**On the densities of states near the Fermi level of crystals that contain rhenium**

Calculations with VASP at the r2SCAN level furnish the densities of states near the Fermi level of the 13 crystals that contain rhenium collected in the following table. The calculations start from structures that had been relaxed with PBEsol. The column giving the mean atomic mass is derived from the formula, not from the calculations.

| crystal | mean atomic mass (u) | DOS within 0.2 eV of the Fermi level (states/eV per atom) |
|---|---|---|
| Al2Re (CdI2 type) | 80.06 | 0.208 |
| MnGa2Pt4Re (R-3m) | 145.11 | 0.464 |
| ReMoO6 (P4/mmm) | 47.27 | 0.159 |
| Sr2TiReO6 (Fm-3m) | 50.53 | 0.274 |
| RePbO3 (P6_3mc) | 88.28 | 0.424 |
| ReW3 (Pm-3n) | 184.43 | 0.831 |
| Ba2TiReO6 (Fm-3m) | 60.47 | 0.291 |
| YRe2SiC (Cmcm) | 100.28 | 0.411 |
| LaReBiSb (I4/mmm) | 163.97 | 0.676 |
| ErAg4Re (F-43m) | 130.83 | 0.953 |
| CaReBiSb (I4/mmm) | 139.26 | 0.614 |
| Be4GaRe (F-43m) | 48.66 | 0.513 |
| ZnReS4 (P2/m) | 63.31 | 0.440 |

- A higher mean atomic mass tends to accompany a higher density of states near the Fermi level in this table.
- Compare Al2Re with Be4GaRe: the mean atomic mass is higher for Al2Re (80.06 u, against 48.66 u), whereas the density of states near the Fermi level is lower (0.208 states/eV per atom, against 0.513 states/eV per atom).
- The density of states near the Fermi level ranges from 0.159 states/eV per atom for ReMoO6 to 0.953 states/eV per atom for ErAg4Re.